## Table of lattice parameter a and density for crystals of the Cu3Au type that contain arsenic

Here we list lattice parameter a and density for 8 crystals of the Cu3Au type that contain arsenic. The calculations used PBE and were run in VASP. The mean atomic mass is given by the formula of each crystal. It is not a result of the calculations.

```
crystal  mean atomic mass (u)  a (Å)  density (g/cm³)
KAs3                    65.97  4.464              4.9
ScAs3                   67.43  4.259              5.8
MoAs3                   80.18  4.130              7.6
Y3As                    85.41  4.669              5.6
Mo3As                   90.69  3.957              9.7
Ru3As                   94.53  3.846             11.0
TaAs3                  101.43  4.183              9.2
AuAs3                  105.43  4.259              9.1
```

Among these crystals, the lattice parameter a of Y3As is largest, at 4.669 Å. The lattice parameter a of Ru3As is smallest, at 3.846 Å. In most cases, the lattice parameter a is smaller where the density is higher. This is a tendency, not a rule. One exception is Y3As. It has a higher density than KAs3 (5.6 g/cm³ against 4.9 g/cm³), but its lattice parameter a is larger (4.669 Å against 4.464 Å).

With PBE, calculated volumes tend to be slightly too large. This makes the densities slightly too low.